This table holds Poisson's ratio, shear modulus, density and elastic constant C44 for 6 crystals that contain tantalum. The values come from CHGNet 0.3.0 calculations run in the chgnet package.

\begin{tabular}{lrrrrr}
\hline
crystal & structure & Poisson's ratio & shear modulus (GPa) & density (g/cm³) & C44 (GPa) \\
\hline
Li2TaNbO6 & R-3 & 0.2462 & 77 & 5.8 & 91 \\
LiTaO3 & R3c & 0.2481 & 64 & 7.2 & 67 \\
TaC & rock salt & 0.4035 & 55 & 14.2 & 49 \\
Mg2TaMoO6 & R3 & 0.3184 & 50 & 6.0 & 59 \\
BaTaO3 & cubic perovskite & 0.3550 & 46 & 8.6 & 37 \\
TaAu & P4/mmm & 0.4411 & 22 & 17.7 & 43 \\
\hline
\end{tabular}

Crystals with a higher density mostly have a higher Poisson's ratio as well. The tendency does not hold for LiTaO3 and Mg2TaMoO6. The density of LiTaO3 is higher, at 7.2 g/cm³ against 6.0 g/cm³, but its Poisson's ratio is lower: 0.2481 against 0.3184. For the density, the two ends of the table are Li2TaNbO6 at 5.8 g/cm³ and TaAu at 17.7 g/cm³.